Calculations with MACE-MPA-0+D3(BJ) in MACE 0.3.16 give the Poisson's ratio, maximum zone-centre phonon frequency without LO shift and Young's modulus of the 13 crystals that contain indium shown in the table.

| crystal | Poisson's ratio | max. phonon at Γ, no LO shift (cm⁻¹) | Young's modulus (GPa) |
|---|---|---|---|
| YSc2In2N5 (Immm) | 0.232 | 582 | 295.0 |
| In8SiGeO16 (P-1) | 0.249 | 752 | 109.2 |
| GaIn3Se4 (Cm) | 0.266 | 251 | 39.5 |
| AlInO3 (R3c) | 0.267 | 673 | 242.6 |
| GaInSe2 (P-3m1) | 0.269 | 260 | 46.7 |
| Mg2In2Te2S3 (P-3m1) | 0.294 | 388 | 41.7 |
| AlInO3 (C2/m) | 0.307 | 761 | 171.8 |
| MgZnIn4O8 (F-43m) | 0.323 | 579 | 145.3 |
| InSb (wurtzite) | 0.324 | 182 | 46.7 |
| GaIn3Sb4 (P-43m) | 0.325 | 198 | 49.7 |
| Al3In2As4P (Imm2) | 0.328 | 401 | 79.2 |
| ScAlIn2N4 (P-42m) | 0.336 | 643 | 132.2 |
| LaIn2PO6 (P-3m1) | 0.358 | 567 | 105.4 |

The Young's modulus and the maximum zone-centre phonon frequency without LO shift tend to rise together: where the Young's modulus is higher, the maximum zone-centre phonon frequency without LO shift is usually higher too. Compare YSc2In2N5 and In8SiGeO16: the Young's modulus is 295.0 GPa for YSc2In2N5 and 109.2 GPa for In8SiGeO16, so YSc2In2N5 has the higher Young's modulus. Its maximum zone-centre phonon frequency without LO shift, however, is lower: 582 cm⁻¹ against 752 cm⁻¹.

A further exception is GaIn3Sb4. Its Young's modulus is higher than that of Mg2In2Te2S3 (49.7 GPa against 41.7 GPa), yet its maximum zone-centre phonon frequency without LO shift is lower (198 cm⁻¹ against 388 cm⁻¹). Reading down the Young's modulus column, the highest value is that of YSc2In2N5, 295.0 GPa, and the lowest value is that of GaIn3Se4, 39.5 GPa. For the 3 entries that contain gallium, the Young's modulus averages 45.3 GPa. For all other entries it averages 136.9 GPa.